**Crystals of four elements: Poisson's ratio, minimum optical phonon frequency and Young's modulus**

The table below lists the Poisson's ratio, minimum optical phonon frequency and Young's modulus of 12 crystals of four elements, all calculated with PBE+D4 in CP2K.

| crystal | structure | Poisson's ratio | min. optical phonon at Γ (cm⁻¹) | Young's modulus (GPa) |
|---|---|---|---|---|
| Al3SbAsP | Cm | 0.2635 | 75.78 | 99 |
| AlBBiAs | P3m1 | 0.2254 | 57.40 | 119 |
| BaInIO2 | Cmcm | 0.2959 | 53.02 | 41 |
| In4SbAsP2 | P-4m2 | 0.3024 | 49.93 | 65 |
| Al3BSb2As2 | Amm2 | 0.2585 | 43.66 | 101 |
| AlIn2AsP2 | P3m1 | 0.2848 | 43.33 | 86 |
| In3SbAsP | Cm | 0.2965 | 41.41 | 64 |
| Al3InSb2As2 | Amm2 | 0.2739 | 34.06 | 79 |
| Zn3HgSe2S2 | P3m1 | 0.3337 | 26.51 | 63 |
| CdHgTeS | Pmm2 | 0.3918 | 23.63 | 31 |
| Al4TeSe2S | P3m1 | 0.2524 | 22.68 | 49 |
| In4TeSe2S | P3m1 | 0.2800 | 18.88 | 38 |

AlBBiAs has the highest Young's modulus in the table at 119 GPa, and CdHgTeS the lowest at 31 GPa. There is a rough trend. A higher Young's modulus usually comes with a higher minimum optical phonon frequency. This does not hold for Al3InSb2As2 and BaInIO2, though: the Young's modulus of Al3InSb2As2 is higher (79 GPa compared with 41 GPa), yet its minimum optical phonon frequency is lower than that of BaInIO2 (34.06 cm⁻¹ compared with 53.02 cm⁻¹). Mean Young's modulus: 88 GPa for the 7 crystals that contain arsenic, 44 GPa for all others.